The table covers 14 crystals that contain hafnium. Its columns give the volume per atom, formation energy and density, computed with MACE-MPA-0 in MACE 0.3.16. One column is different: the mean atomic mass is taken from the formula, not from the calculations.

| crystal | mean atomic mass (u) | volume per atom (Å³) | formation energy (eV/atom) | density (g/cm³) |
|---|---|---|---|---|
| ZrHf3Si4 (Pc) | 92.38 | 17.155 | -0.860 | 8.942 |
| BaSrHfRuO6 (F-43m) | 60.05 | 13.730 | -2.716 | 7.263 |
| HfSiGeSnO8 (Pmmm) | 43.83 | 10.889 | -2.350 | 6.683 |
| Hf2Cd3SnO9 (P3m1) | 63.79 | 13.826 | -2.094 | 7.662 |
| CaHf2PbO6 (R3m) | 70.03 | 14.403 | -3.089 | 8.073 |
| HfTiC (Cmmm) | 79.46 | 14.638 | -0.655 | 9.014 |
| HfTiGe2O6 (Amm2) | 46.76 | 13.498 | -2.429 | 5.753 |
| HfTi3Si4 (Pm) | 54.30 | 15.393 | -0.771 | 5.858 |
| ZrHfZn2 (P4mm) | 100.12 | 18.565 | -0.162 | 8.955 |
| HfSn3O8 (P2) | 55.22 | 12.350 | -2.267 | 7.424 |
| Hf2Ni (antifluorite) | 138.56 | 19.916 | 0.010 | 11.552 |
| ZrHfCrN3 (Imm2) | 60.62 | 10.928 | -1.309 | 9.212 |
| Hf5Al2C3 (R-3m) | 98.24 | 15.804 | -0.806 | 10.322 |
| ZrHf2C3 (P2/m) | 80.71 | 12.789 | -0.974 | 10.479 |

The largest volume per atom belongs to Hf2Ni, with 19.916 Å³. The smallest volume per atom belongs to HfSiGeSnO8, with 10.889 Å³. On the whole, a crystal with a larger volume per atom also has a higher mean atomic mass. This is a tendency, not a law.

Compare HfTi3Si4 and ZrHf2C3. HfTi3Si4 has the larger volume per atom, 15.393 Å³ against 12.789 Å³. But its mean atomic mass, 54.30 u, is lower than the 80.71 u of ZrHf2C3. Take the averages. The 3 crystals that contain tin come to 12.355 Å³ in volume per atom, and the rest to 15.165 Å³.